Listed are 7 films with (11-20) faces with their density of states near the Fermi level and maximum atomic spin moment, all computed at the r2SCAN level in VASP 6.6.1. The crystal structures were relaxed beforehand with PBEsol.

```
crystal          crystal structure                    film  DOS within 0.2 eV of the Fermi level (states/eV per atom)  max. spin moment of an atom (μB)
NiCu3(11-20)                  R-3m                   7.5 Å                                                        0.5                              0.62
NiCu(11-20)                WC type                   8.6 Å                                                        0.7                              0.80
Ni(11-20)                      hcp                   7.3 Å                                                        1.1                              0.88
CrB2(11-20)                 P6/mmm                   4.4 Å                                                        0.3                              1.21
CoRu(11-20)                   R-3m                   5.2 Å                                                        1.2                              1.89
Ta6Cr4C5(11-20)                  –  8 Å, Cr at the surface                                                        0.7                              2.54
MnAlPt(11-20)             P6_3/mmc                   6.4 Å                                                        0.5                              4.02
```

CoRu(11-20) has the highest density of states near the Fermi level in the table (1.2 states/eV per atom), CrB2(11-20) the lowest density of states near the Fermi level (0.3 states/eV per atom). No clear link between density of states near the Fermi level and maximum atomic spin moment appears here.